The table below lists the maximum gap near the Fermi level and defect formation energy of 17 oxygen vacancies, all calculated with PBE in Quantum ESPRESSO.

```
crystal    crystal structure                                                                                        defect  max. gap near the Fermi level (eV)  defect formation energy (eV)
SiGeO4                C222_1                                                     O vacancy (site 1 of 2), cell of 23 atoms                                 4.3                         3.811
SiO2                    Pbcn                                                                   O vacancy, cell of 23 atoms                                 2.9                         2.386
Si3GeO8                 Cmmm                                                     O vacancy (site 1 of 3), cell of 23 atoms                                 2.9                         4.941
Ba2ZrSnO6             P4/mmm                                                    O vacancy (next to 2 Zr), cell of 29 atoms                                 2.7                         6.483
BaSrHf2O6             P4/mmm                                                     O vacancy (site 2 of 2), cell of 29 atoms                                 2.7                         6.424
LuAl3O6                   Cm                                                     O vacancy (site 3 of 6), cell of 29 atoms                                 2.5                         6.471
AlGa3O6                   Cm                                                     O vacancy (site 5 of 6), cell of 29 atoms                                 2.4                         5.221
AlGaO3                   R32                                                     O vacancy (site 1 of 2), cell of 39 atoms                                 2.3                         5.960
BaCuB2O5                  C2                                                     O vacancy (site 1 of 3), cell of 26 atoms                                 2.3                         5.341
Ta2O5                   C2/m                                                     O vacancy (site 2 of 3), cell of 27 atoms                                 2.0                         6.082
ScTaSi2O8              I-4m2                                                     O vacancy (site 2 of 2), cell of 35 atoms                                 1.9                         5.228
MgZnO2                    Cm  O vacancy (next to 3 Mg and 1 Zn), −2% biaxial strain in the (10-10) plane, cell of 31 atoms                                 1.9                         5.139
LaAgO2              P6_3/mmc                                                                   O vacancy, cell of 31 atoms                                 1.7                         4.143
ScGa3O6                P-3m1                                                    O vacancy (next to 4 Ga), cell of 29 atoms                                 1.4                         4.218
AlGaIn2O6                 R3                                                     O vacancy (site 1 of 2), cell of 39 atoms                                 1.4                         4.340
MgZnCdO3                P3m1                                           O vacancy (next to 1 Cd and 3 Mg), cell of 23 atoms                                 1.2                         4.406
BaSnO3                  Cmmm            O vacancy (site 2 of 2), −1.2% biaxial strain in the (110) plane, cell of 29 atoms                                 0.6                         3.615
```

We see no clear link between the defect formation energy and the maximum gap near the Fermi level among these crystals. Of the crystals in the table, the O vacancy in SiGeO4 has the largest maximum gap near the Fermi level, at 4.3 eV, and the O vacancy in BaSnO3 has the smallest maximum gap near the Fermi level, at 0.6 eV.

We treat the defects as neutral and take their energies relative to the pure elements, with which the atoms are exchanged.